# Volume per atom and density of crystals that contain tungsten

Calculations with RPBE in VASP gave the volume per atom and density listed here for 13 crystals that contain tungsten. The mean atomic mass is not a calculated result but follows from the formula.

| crystal | mean atomic mass (u) | volume per atom (Å³) | density (g/cm³) |
|---|---|---|---|
| CrW7 (C2/m) | 167.36 | 15.655 | 17.75 |
| AlW3 (Fm-3m) | 144.63 | 15.829 | 15.17 |
| NiW2 (I4/mmm) | 142.12 | 14.699 | 16.06 |
| VW2 (Fmmm) | 139.54 | 15.511 | 14.94 |
| Ta3WC2 (P3m1) | 125.12 | 13.797 | 15.06 |
| WC (rock salt) | 97.93 | 10.603 | 15.34 |
| W3MoC4 (Amm2) | 86.94 | 10.583 | 13.64 |
| ZrHfWN3 (P3m1) | 82.60 | 11.447 | 11.98 |
| NbWC2 (P4/mmm) | 75.19 | 11.042 | 11.31 |
| WO2 (rutile) | 71.95 | 11.434 | 10.45 |
| W2MoSi6 (C222) | 70.24 | 13.703 | 8.51 |
| Nb5W3C8 (I4/mmm) | 69.51 | 11.170 | 10.33 |
| Ti2NbW3N6 (P3m1) | 68.68 | 10.335 | 11.04 |

Across the table, the mean atomic mass tends to be higher in crystals whose volume per atom is larger. W2MoSi6 departs from this pattern relative to WC. Its volume per atom is larger, 13.703 Å³ against 10.603 Å³, while its mean atomic mass is lower, 70.24 u against 97.93 u. The 3 crystals that contain niobium have a mean volume per atom of 10.849 Å³, the others one of 13.326 Å³.